Density, estimated Vickers hardness and Debye temperature of crystals that contain arsenic: calculated values

Using tblite with GFN1-xTB, I calculated the density, estimated Vickers hardness and Debye temperature of 10 crystals that contain arsenic, and these are the values.

| crystal | structure | density (g/cm³) | estimated Vickers hardness (GPa) | elastic Debye temperature (K) |
|---|---|---|---|---|
| AlGa3In2AsP5 | P1 | 4.1 | 5.0 | 328.4 |
| Ga3AlAs4 | P3m1 | 4.8 | 4.3 | 285.1 |
| GaIn2AsP2 | I-4m2 | 4.8 | 3.6 | 254.1 |
| Al2Ga4SbAs3P2 | Cm | 4.4 | 4.4 | 300.1 |
| Al3Ga4As7 | Cm | 4.6 | 4.4 | 294.9 |
| Al8AsP7 | P3m1 | 2.5 | 5.5 | 458.6 |
| Ga4InAs5 | I-4 | 5.3 | 4.1 | 260.1 |
| Al3Ga2InAs3P3 | Cm | 4.0 | 4.3 | 314.7 |
| GaInAs2 | P3m1 | 5.5 | 2.6 | 201.3 |
| AlGa5As6 | Cm | 4.8 | 4.4 | 283.6 |

Crystals with a higher Debye temperature mostly have a higher estimated Vickers hardness as well. This does not hold for Al3Ga2InAs3P3 and AlGa5As6. With 314.7 K against 283.6 K, Al3Ga2InAs3P3 has the higher Debye temperature, yet its estimated Vickers hardness is lower: 4.3 GPa against 4.4 GPa. For the 7 crystals that contain aluminium, the estimated Vickers hardness averages 4.6 GPa, while the others average 3.4 GPa.